Table of minimum direct gap and in-plane Young's modulus for single layers

This table contains 11 single layers with their minimum direct gap and in-plane Young's modulus, calculated with PBEsol in the unnamed plane-wave code.

```json
[
  {"crystal": "Ga3In3Te3Se2S", "minimum direct gap (eV)": 0.279, "in-plane Young's modulus (N/m)": 50.76},
  {"crystal": "Ga2In2Te5Se", "minimum direct gap (eV)": 0.346, "in-plane Young's modulus (N/m)": 54.17},
  {"crystal": "Sn2BrN", "minimum direct gap (eV)": 0.592, "in-plane Young's modulus (N/m)": 56.18},
  {"crystal": "Sc2Te3", "minimum direct gap (eV)": 0.996, "in-plane Young's modulus (N/m)": 66.25},
  {"crystal": "Hf3SeS5", "minimum direct gap (eV)": 1.030, "in-plane Young's modulus (N/m)": 78.36},
  {"crystal": "Pb2BrN", "minimum direct gap (eV)": 1.036, "in-plane Young's modulus (N/m)": 41.37},
  {"crystal": "Ge2BrN", "minimum direct gap (eV)": 1.046, "in-plane Young's modulus (N/m)": 70.23},
  {"crystal": "Hf4BrN4Cl3", "minimum direct gap (eV)": 2.052, "in-plane Young's modulus (N/m)": 148.72},
  {"crystal": "LuInAsCl", "minimum direct gap (eV)": 2.166, "in-plane Young's modulus (N/m)": 55.39},
  {"crystal": "Ge4Br4NCl", "minimum direct gap (eV)": 2.233, "in-plane Young's modulus (N/m)": 9.31},
  {"crystal": "Li3Ga2InS6", "minimum direct gap (eV)": 2.429, "in-plane Young's modulus (N/m)": 36.92}
]
```

In this table, in-plane Young's modulus does not follow minimum direct gap in any clear way.